Computed lattice parameter a, transverse speed of sound and elastic constant C44 for a set of crystals with the rock-salt structure that contain selenium

The lattice parameter a, transverse speed of sound and elastic constant C44 given here for 8 crystals with the rock-salt structure that contain selenium were obtained by calculation, with PET-MAD-S 1.6 as the method and UPET 0.3.1 as the code.

| crystal | a (Å) | transverse speed of sound (km/s) | C44 (GPa) |
|---|---|---|---|
| PbSe | 6.19 | 1.65 | 12.1 |
| LaSe | 6.10 | 2.28 | 18.1 |
| SnSe | 6.03 | 2.08 | 16.0 |
| CaSe | 5.94 | 3.05 | 28.9 |
| InSe | 5.87 | 1.85 | 19.4 |
| CdSe | 5.68 | 2.09 | 27.2 |
| GeSe | 5.64 | 2.57 | 22.9 |
| GaSe | 5.46 | 2.09 | 26.8 |

The two properties tend to move in opposite directions: where the elastic constant C44 is higher, the lattice parameter a is usually smaller. The comparison between CaSe and GeSe departs from this pattern, since CaSe has the higher elastic constant C44, 28.9 GPa against 22.9 GPa, while its lattice parameter a is larger, 5.94 Å against 5.64 Å.